Ionisation energy, band gap and surface energy of films with (100) faces

The following table brings together 16 films with (100) faces, with ionisation energy, band gap and surface energy for each, as calculated with LDA in the program GPAW.

| crystal | crystal structure | film | ionisation energy (eV) | band gap (eV) | surface energy (J/m²) |
|---|---|---|---|---|---|
| CdSb(100) | Pbca | 12.8 Å | 4.8 | 0.56 | 0.48 |
| ZrHfO4(100) | Pmmn | 5.3 Å | 4.9 | 2.43 | 2.07 |
| Al2InSb2As(100) | I-4m2 | 8.6 Å | 4.9 | 0.58 | 0.65 |
| In3As2P(100) | C2 | 12.6 Å | 5.1 | 0.67 | 0.71 |
| Ga2InAs3(100) | Imm2 | 6.1 Å | 5.2 | 0.20 | 0.77 |
| ScIn3Te4(100) | I-42m | 4.1 Å | 5.2 | 0.64 | 0.27 |
| LiAgS(100) | Cmcm | 9.0 Å | 5.4 | 2.04 | 0.44 |
| Bi2Se3(100) | Pnma | 11.6 Å | 5.4 | 0.88 | 0.23 |
| Ag2HgSiTe4(100) | I-42m | 12.4 Å | 5.6 | 0.86 | 0.51 |
| ZnO(100) | P4_2/mnm | 5.6 Å | 5.6 | 1.41 | 0.74 |
| Sc2SeS2(100) | I-4m2 | 7.5 Å | 5.8 | 0.42 | 0.59 |
| InHO2(100) | Pmn2_1 | 6.5 Å | 7.0 | 1.87 | 1.36 |
| ZrO2(100) | Pca2_1 | 10.4 Å | 7.7 | 3.45 | 1.65 |
| TiO2(100) | Pbcn | 9.0 Å | 8.1 | 2.44 | 1.60 |
| CO2(100) | P4_12_12 | 6.0 Å | 8.8 | 4.61 | −0.10 |
| MgZnF4(100) | Cmmm | 6.5 Å | 9.5 | 4.59 | 0.66 |

As a rule, crystals with a higher ionisation energy here also have a larger band gap, though the pattern is not without exceptions. The comparison between Sc2SeS2(100) and ZrHfO4(100) breaks the pattern. The ionisation energy is 5.8 eV for Sc2SeS2(100) and 4.9 eV for ZrHfO4(100), but the band gap of Sc2SeS2(100), 0.42 eV, is smaller than the 2.43 eV found for ZrHfO4(100).

A mean ionisation energy of 5.1 eV for the 3 crystals that contain arsenic stands against 6.4 eV for all the others. At one end of the range stands MgZnF4(100), whose ionisation energy of 9.5 eV is the highest here. At the other end is CdSb(100), with 4.8 eV.